# Minimum optical phonon frequency, density of states near the Fermi level, elastic constant C12 and longitudinal speed of sound across a set of crystals that contain copper

For 14 crystals that contain copper, we calculated the minimum optical phonon frequency, density of states near the Fermi level, elastic constant C12 and longitudinal speed of sound with LDA, running GPAW. Here is what came out.

```
crystal   structure  min. optical phonon at Γ (cm⁻¹)  DOS within 0.2 eV of the Fermi level (states/eV per atom)  C12 (GPa)  longitudinal speed of sound (km/s)
CuIr         P4/mmm                              172                                                       1.45     226.14                                4.83
NiCu2Ag      P4/mmm                              135                                                       0.49     156.46                                5.08
Al2NiCu     Heusler                              145                                                       0.22     146.89                                6.51
Al2CoCu      P4/mmm                              160                                                       0.46     132.98                                6.70
Cu3PSe4       P-43m                               62                                                       0.29      70.90                                4.48
NbAlCu2     Heusler                              147                                                       0.71     165.76                                5.57
NiCu2Hg      P4/mmm                              106                                                       0.29     161.34                                4.52
Cu3AsSe4      P-43m                               59                                                       0.37      69.90                                4.27
CuAgSn       I4/mmm                               66                                                       0.31      62.15                                3.75
CuIr        WC type                              111                                                       1.12     233.03                                5.02
Al2CuRh      P4/mmm                              133                                                       0.28     139.64                                6.20
Cu3SbTe4      P-43m                               47                                                       0.51      45.32                                3.48
Al2NiCu      P4/mmm                              154                                                       0.22     139.88                                6.53
Be2CuAs2      P-3m1                              115                                                       0.28      70.37                                5.24
```

On the whole, the longitudinal speed of sound follows the minimum optical phonon frequency upward, although some crystals may not fit the trend. CuIr (P4/mmm) and Al2CuRh go against this. The minimum optical phonon frequency of CuIr (P4/mmm) is higher (172 cm⁻¹ versus 133 cm⁻¹), but its longitudinal speed of sound, 4.83 km/s, is lower than the 6.20 km/s of Al2CuRh. Averaged over the 5 crystals that contain aluminium, the longitudinal speed of sound is 6.30 km/s. The other crystals average 4.52 km/s. Of the crystals in the table, Al2CoCu has the highest longitudinal speed of sound, at 6.70 km/s, and Cu3SbTe4 the lowest, at 3.48 km/s.